For 9 crystals that contain copper, I calculated the Fermi velocity, density of states near the Fermi level and density with TPSS in VASP 6.6.1. The results are in the table below. The mean atomic mass in the table is not a result of the calculations. It follows directly from the formula.

```
crystal     structure  mean Fermi velocity (×10⁵ m/s)  mean atomic mass (u)  DOS within 0.2 eV of the Fermi level (states/eV per atom)  density (g/cm³)
CuO          wurtzite                            2.21                    40                                                      1.151            5.777
Co2Cu          P4/mmm                            2.39                    60                                                      1.413            7.586
AlNiCu2          R-3m                            4.43                    53                                                      0.602            7.321
NiCu2Sn       Heusler                            7.58                    76                                                      0.421            9.372
MnAlCu2       Heusler                            7.65                    52                                                      0.328            6.857
CuSn2          I4/mmm                            9.98                   100                                                      0.388            7.855
MgCuSn   half-Heusler                           10.14                    69                                                      0.338            5.777
ZnCu        CsCl type                           13.60                    64                                                      0.244            8.634
CuHg        CsCl type                           14.09                   132                                                      0.257           13.545
```

The density and the mean atomic mass tend to rise together: crystals with a higher density mostly show a higher mean atomic mass. This does not hold for AlNiCu2 and MgCuSn. The density of AlNiCu2 is higher, at 7.321 g/cm³ against 5.777 g/cm³, but its mean atomic mass is lower, at 53 u against 69 u. Although the atoms of MgCuSn are heavier, it is the less dense of the two. Its volume per atom of 19.792 Å³, compared with 12.066 Å³ for AlNiCu2, more than offsets the extra mass.